## Surface energy and density of states near the Fermi level for a set of films with (100) faces

For 10 films with (100) faces, we calculated the surface energy and density of states near the Fermi level with r2SCAN, using the unnamed plane-wave code, and collect the results in the following table.

```
crystal,crystal structure,film,surface energy (J/m²),DOS within 0.2 eV of the Fermi level (states/eV per atom)
V2In(100),I4/mmm,4.7 Å,2.023,0.8
Zn3Ru(100),I4/mmm,9.3 Å,1.864,0.7
AlCoAg(100),I4mm,5.8 Å,1.853,0.9
TiAu4(100),I4/m,6.5 Å,1.643,0.7
TiIrO4(100),Cmmm,9.6 Å,1.592,0.5
YScSb(100),P4/nmm,6.4 Å,1.232,1.3
LaIrGe3(100),I4mm,4.5 Å,1.106,0.6
LaGeSn(100),I-4m2,6.5 Å,0.838,0.5
AuSn2(100),Pbca,6.9 Å,0.626,0.4
KHg2(100),Imma,10.2 Å,0.310,0.5
```

In most cases, a higher surface energy goes together with a higher density of states near the Fermi level. The trend does not hold for Zn3Ru(100) and YScSb(100). Although Zn3Ru(100) has the higher surface energy of the two (1.864 J/m² against 1.232 J/m²), its density of states near the Fermi level is lower than that of YScSb(100) (0.7 states/eV per atom against 1.3 states/eV per atom).